Listed here are 6 films with (001) faces together with their ionisation energy, minimum direct gap and electron affinity. The calculations used BLYP as implemented in VASP. The calculations start from structures already relaxed with PBEsol.

```
crystal       crystal structure    film  ionisation energy (eV)  minimum direct gap (eV)  electron affinity (eV)
Sc2GaN3(001)             I4/mmm  19.7 Å                     3.2                    0.315                   2.935
YNbO4(001)                 P2/c  10.5 Å                     7.1                    3.609                   3.557
BiAsO4(001)              I4_1/a   8.7 Å                     7.1                    2.863                   4.386
BiVO4(001)               I4_1/a  11.6 Å                     7.0                    2.151                   4.893
InI(001)                   Cmcm  14.1 Å                     4.9                    1.665                   3.257
ZrGeO4(001)              I4_1/a   5.3 Å                     7.3                    3.819                   3.599
```

At the top of the range in minimum direct gap stands ZrGeO4(001) with 3.819 eV. At the bottom stands Sc2GaN3(001) with 0.315 eV. On the whole, ionisation energy follows minimum direct gap: where the minimum direct gap is larger, the ionisation energy tends to be higher.